We compute the density, volume per atom and formation energy of 11 crystals of space group Pmn2_1 with PBEsol, using GPAW, and collect the results in the table. We derive the mean atomic mass from the formula, not from the calculations.

| crystal | density (g/cm³) | volume per atom (Å³) | formation energy (eV/atom) | mean atomic mass (u) |
|---|---|---|---|---|
| Rb4PCl | 2.9 | 39.6 | -0.760 | 68 |
| Si2Ge3Sn | 4.6 | 23.5 | 0.058 | 65 |
| ZrTiSi2 | 5.1 | 15.9 | -0.920 | 49 |
| ZnCuSi2 | 5.3 | 14.6 | 0.183 | 46 |
| ZrNiSi2 | 6.1 | 14.1 | -0.730 | 52 |
| FeNiB2 | 7.3 | 7.7 | -0.395 | 34 |
| ZrTaSi2 | 8.5 | 16.1 | -0.750 | 82 |
| NiIrSiGe | 10.6 | 13.8 | -0.513 | 88 |
| PdIrSiGe | 11.1 | 14.9 | -0.566 | 100 |
| PtIrSiGe | 13.4 | 15.1 | -0.608 | 122 |
| Ir2SiGe | 13.7 | 14.7 | -0.513 | 121 |

The density reaches its maximum for Ir2SiGe (13.7 g/cm³) and its minimum for Rb4PCl (2.9 g/cm³). A higher mean atomic mass tends to go with a higher density in this set.

An exception is Rb4PCl, whose mean atomic mass of 68 u is higher than that of FeNiB2 (34 u), while its density, 2.9 g/cm³, is lower than that of FeNiB2, 7.3 g/cm³. Density divides mean atomic mass by volume per atom. For Rb4PCl the volume per atom is 39.6 Å³, for FeNiB2 it is 7.7 Å³, and this extra room makes Rb4PCl the less dense of the two even though its atoms are heavier. The 4 crystals that contain iridium have a mean density of 12.2 g/cm³, the others one of 5.7 g/cm³. The density grows at every step of the series NiIrSiGe 10.6 g/cm³, PdIrSiGe 11.1 g/cm³, PtIrSiGe 13.4 g/cm³. Some of these crystals exist only on paper, and calculations like these do not reveal whether every one of them can be made.